The values below are mean nearest-neighbour distance and density of 9 crystals that contain tellurium, computed with PBEsol as implemented in VASP. The mean atomic mass is not a calculated result but follows from the formula.

| crystal | structure | mean atomic mass (u) | mean nearest-neighbour distance (Å) | density (g/cm³) |
|---|---|---|---|---|
| Rb2TeSe4 | C2/m | 88 | 2.76 | 4.66 |
| Cd4HgTe5 | P3m1 | 129 | 2.81 | 6.23 |
| Hg4TeS3 | Cm | 128 | 2.57 | 7.72 |
| GeSnTeS | P4/mmm | 88 | 2.90 | 5.81 |
| Cd2Pb3Te4Se | R-3m | 144 | 3.04 | 8.02 |
| SrTe2C2N2 | C2/c | 56 | 1.63 | 4.07 |
| Ni2RhTe4 | C2/m | 104 | 2.58 | 8.56 |
| GeBi2Te3Se | Imm2 | 136 | 2.83 | 7.11 |
| Y4As2Te3 | P-6m2 | 99 | 2.97 | 5.42 |

The density ranges from 4.07 g/cm³ for SrTe2C2N2 to 8.56 g/cm³ for Ni2RhTe4. The density generally follows the mean atomic mass: a higher mean atomic mass mostly comes with a higher density.

Compare GeBi2Te3Se and Ni2RhTe4: the mean atomic mass is 136 u for GeBi2Te3Se and 104 u for Ni2RhTe4, yet the density of GeBi2Te3Se, 7.11 g/cm³, is lower than that of Ni2RhTe4, 8.56 g/cm³. The heavier atoms of GeBi2Te3Se do not make it the denser crystal, because they take up more room (31.79 Å³ per atom against 20.26 Å³ for Ni2RhTe4). Since density is mean atomic mass over volume per atom, this difference in volume decides the comparison.